Crystals of the CdI2 type, density and volume per atom

For 6 crystals of the CdI2 type, the table gives the density and volume per atom as calculated with BEEF-vdW in VASP. Mean atomic masses are obtained from the formulas, independently of any calculation.

| crystal | density (g/cm³) | mean atomic mass (u) | volume per atom (Å³) |
|---|---|---|---|
| HfS2 | 5.56 | 80.9 | 24.16 |
| TaSe2 | 7.90 | 113.0 | 23.74 |
| SnSe2 | 5.16 | 92.2 | 29.69 |
| TaS2 | 6.42 | 81.7 | 21.12 |
| FeI2 | 4.95 | 103.2 | 34.63 |
| SnS2 | 3.96 | 60.9 | 25.56 |

The density tends to fall as the volume per atom rises. Compare TaSe2 with TaS2: the volume per atom is 23.74 Å³ and 21.12 Å³, so TaSe2 has the larger volume per atom. The density of TaSe2 (7.90 g/cm³) is nevertheless higher than that of TaS2 (6.42 g/cm³).

The higher density of TaSe2 comes from its heavier atoms (113.0 u on average, against 81.7 u for TaS2). Its volume per atom is larger, but density is mean atomic mass divided by volume per atom, and here the mass ratio is the greater. Compare HfS2 and TaSe2: volume per atom 24.16 Å³ and 23.74 Å³, density 5.56 g/cm³ and 7.90 g/cm³. The first pair is close, the second is not.